Values: maximum zone-centre phonon frequency without LO shift, elastic constant C11, Young's modulus and density of 7 crystals that contain niobium, obtained from PBEsol calculations run in the unnamed code.

| crystal | structure | max. phonon at Γ, no LO shift (cm⁻¹) | C11 (GPa) | Young's modulus (GPa) | density (g/cm³) |
|---|---|---|---|---|---|
| NbO | Pm-3m | 508 | 587 | 403.0 | 7.369 |
| NbVPC | R3m | 646 | 369 | 289.8 | 6.324 |
| Ti2TaNbRu4 | P4/mmm | 250 | 361 | 207.3 | 10.833 |
| TiNbGe | P-62m | 346 | 278 | 216.6 | 7.345 |
| Li2NbSbO6 | R-3 | 823 | 271 | 244.6 | 5.130 |
| TaNbSi | P3m1 | 423 | 218 | 109.3 | 9.722 |
| HfNbSi2 | P4/mmm | 388 | 210 | 140.6 | 7.768 |

In most pairs of crystals, the one with the higher density has the lower maximum zone-centre phonon frequency without LO shift. TaNbSi goes against this: its density is higher than that of TiNbGe (9.722 g/cm³ against 7.345 g/cm³), yet its maximum zone-centre phonon frequency without LO shift is higher (423 cm⁻¹ against 346 cm⁻¹).

Not all of these crystals need be makeable: such calculations do not show this, and some exist only on paper.